### Crystals of space group Amm2: formation energy, bulk modulus and volume per atom

The formation energy, bulk modulus and volume per atom given here for 7 crystals of space group Amm2 come from PET-OMat-S calculations in UPET 0.3.1.

```
crystal      formation energy (eV/atom)  bulk modulus (GPa)  volume per atom (Å³)
Cd4Cu7Ag                         0.0298               91.65                15.444
Th2FeReB8                       -0.5318              219.53                10.830
Hf4TiCrC2N4                     -1.3067              236.16                11.320
Fe3Ni5Pt8                       -0.1610              194.82                13.189
Fe5CoB6                         -0.3689              256.01                 7.937
MnFeNi5Pd                       -0.0990              171.83                11.815
Ni5AgSn2                        -0.0676              147.13                13.867
```

Of these crystals, Fe5CoB6 has the highest bulk modulus, at 256.01 GPa, and Cd4Cu7Ag the lowest bulk modulus, at 91.65 GPa. As a rule, the bulk modulus is lower where the volume per atom is larger. Hf4TiCrC2N4 and Th2FeReB8 run against the tendency. Hf4TiCrC2N4 has the larger volume per atom, 11.320 Å³ against 10.830 Å³, yet the higher bulk modulus, 236.16 GPa against 219.53 GPa. The 4 crystals that contain iron have a mean bulk modulus of 210.55 GPa, the others one of 158.31 GPa.